### Calculated density, volume per atom, maximum zone-centre phonon frequency without LO shift and minimum optical phonon frequency of crystals that contain oxygen

We report the density, volume per atom, maximum zone-centre phonon frequency without LO shift and minimum optical phonon frequency of 10 crystals that contain oxygen. The values were obtained from PET-OMat-S calculations in UPET 0.3.1.

```
crystal    structure  density (g/cm³)  volume per atom (Å³)  max. phonon at Γ, no LO shift (cm⁻¹)  min. optical phonon at Γ (cm⁻¹)
VSi2BiO8       I-4m2             5.40                11.373                                  1014                            121.5
TiO2            C2/m             3.62                12.228                                   820                            115.5
Ta2NbMnO8       Imm2             7.22                12.231                                   791                             89.9
InFe3O6           R3             5.60                11.212                                   613                            137.8
MgZn3O4         Pmm2             4.78                12.351                                   532                             95.9
KNbCdWO6       F-43m             6.61                13.161                                   753                            -71.1
MgAl2O4         Imma             3.53                 9.565                                   738                            225.2
Sr2HfPbO6     P4/mmm             7.33                14.880                                   728                            -88.2
MgSnO2          P3m1             4.54                16.010                                   518                             90.2
VWO5            I4mm             4.26                17.522                                   966                           -556.2
```

- In most cases, the crystals with the higher minimum optical phonon frequency have the smaller volume per atom.
- A departure from this pattern appears for MgSnO2 and KNbCdWO6. The minimum optical phonon frequency is higher for MgSnO2 (90.2 cm⁻¹) than for KNbCdWO6 (-71.1 cm⁻¹), yet the volume per atom is larger for MgSnO2 (16.010 Å³) than for KNbCdWO6 (13.161 Å³).
- MgAl2O4 shows the highest minimum optical phonon frequency, 225.2 cm⁻¹. At the other end, VWO5 has the lowest minimum optical phonon frequency, -556.2 cm⁻¹.

A negative value in the phonon table stands for an imaginary frequency. Such a mode signals that this form of the structure is not stable. These calculations do not establish that every crystal considered here can be made. Some are known only on paper.